## Crystals that contain iron compared by net spin moment per atom and density of states near the Fermi level

Below are revPBE values of net spin moment per atom and density of states near the Fermi level for 12 crystals that contain iron, obtained with FLEUR MaX-R8.1. The calculations use structures previously relaxed with PBEsol.

| crystal | structure | net moment per atom (μB) | DOS within 0.2 eV of the Fermi level (states/eV per atom) |
|---|---|---|---|
| Fe5Pt | P-3m1 | 2.212 | 1.0 |
| Fe6CoNi | Amm2 | 2.164 | 1.0 |
| FeCo | P2_1/m | 2.146 | 0.8 |
| Fe3Co2Ni | P-3m1 | 2.037 | 1.2 |
| Fe4P | Pm-3m | 1.861 | 1.0 |
| Fe3Ni | Cu3Au type | 1.616 | 1.3 |
| AlFe2Co | P4/mmm | 1.396 | 0.9 |
| MnFeNi3Pt3 | Pmm2 | 1.213 | 0.7 |
| Fe3Ni3C2 | C2 | 0.776 | 0.8 |
| FeCuCl4 | Cmmm | 0.722 | 0.7 |
| FeB | Pnma | 0.575 | 0.8 |
| FePtB2 | I-4m2 | 0.198 | 0.6 |

- Where the density of states near the Fermi level is higher, the net spin moment per atom is usually larger too.
- The trend does not hold for Fe3Ni and Fe5Pt: with a higher density of states near the Fermi level (1.3 states/eV per atom against 1.0 states/eV per atom), Fe3Ni has a smaller net spin moment per atom (1.616 μB against 2.212 μB).
- A further exception is FeB: its density of states near the Fermi level is higher than that of MnFeNi3Pt3 (0.8 states/eV per atom vs. 0.7 states/eV per atom), yet its net spin moment per atom is smaller (0.575 μB vs. 1.213 μB).
- The mean net spin moment per atom is 1.936 μB for the 4 crystals that contain cobalt and 1.147 μB for all others.
- The net spin moment per atom is largest for Fe5Pt, at 2.212 μB, and smallest for FePtB2, at 0.198 μB.